For 9 crystals that contain molybdenum, the maximum zone-centre phonon frequency without LO shift, transverse speed of sound and elastic constant C12 were calculated with EAM using LAMMPS. The results are collected in the following table.

\begin{tabular}{lrrr}
\hline
crystal & max. phonon at Γ, no LO shift (cm⁻¹) & transverse speed of sound (km/s) & C12 (GPa) \\
\hline
Ta5Mo3 (P4/mmm) & 206.3 & 2.36 & 168.8 \\
Ta2Mo (CdI2 type) & 193.6 & 2.42 & 161.2 \\
CoMo15 (Pm-3m) & 292.0 & 3.40 & 158.5 \\
Ta5Mo3 (R32) & 280.4 & 2.40 & 151.8 \\
TiMo (CsCl type) & 247.1 & 3.43 & 134.1 \\
Ta3Mo (P4/mmm) & 199.7 & 2.23 & 130.6 \\
AlMo2 (fluorite) & 281.1 & 2.18 & 121.3 \\
TiMo2 (cubic Laves) & 322.4 & 3.04 & 116.3 \\
Ti3Mo2 (R-3m) & 299.2 & 3.19 & 103.4 \\
\hline
\end{tabular}

The elastic constant C12 and the maximum zone-centre phonon frequency without LO shift show a broad tendency to run in opposite directions. Crystals with a higher elastic constant C12 mostly have a lower maximum zone-centre phonon frequency without LO shift. Against this tendency, CoMo15 has a higher elastic constant C12 than Ta3Mo (158.5 GPa and 130.6 GPa) but a higher maximum zone-centre phonon frequency without LO shift (292.0 cm⁻¹ and 199.7 cm⁻¹). The 3 crystals that contain titanium have a mean elastic constant C12 of 117.9 GPa, compared with 148.7 GPa for the remaining ones.